# Calculated effective hole mass and Young's modulus of crystals of three elements

Here we collect calculated effective hole mass and Young's modulus for 9 crystals of three elements. The calculations used WC and were run in GPAW.

| crystal | hole mass (mₑ) | Young's modulus (GPa) |
|---|---|---|
| ZrCoP (half-Heusler) | 1.2 | 230.8 |
| HfNiGe (half-Heusler) | 0.5 | 224.5 |
| HfInAu (half-Heusler) | 0.5 | 149.5 |
| TiInAu (half-Heusler) | 1.0 | 121.6 |
| ScPdP (half-Heusler) | 0.2 | 114.5 |
| Al3AsP2 (I-4m2) | 0.3 | 111.0 |
| Ga5As4P (I-4) | 0.1 | 108.8 |
| Al4As3P (Amm2) | 0.3 | 104.1 |
| Al2SbAs (P-4m2) | 0.2 | 85.1 |

Crystals with a larger effective hole mass mostly have a higher Young's modulus as well, though this is a tendency and not a strict rule. Al4As3P and ScPdP go against this trend. Al4As3P has the larger effective hole mass of the two (0.3 mₑ against 0.2 mₑ), yet its Young's modulus (104.1 GPa) is lower than that of ScPdP (114.5 GPa). Of all the crystals listed, ZrCoP has the largest effective hole mass, at 1.2 mₑ. The smallest value belongs to Ga5As4P, at 0.1 mₑ. The mean effective hole mass is 0.2 mₑ for the 4 crystals that contain arsenic and 0.7 mₑ for all others.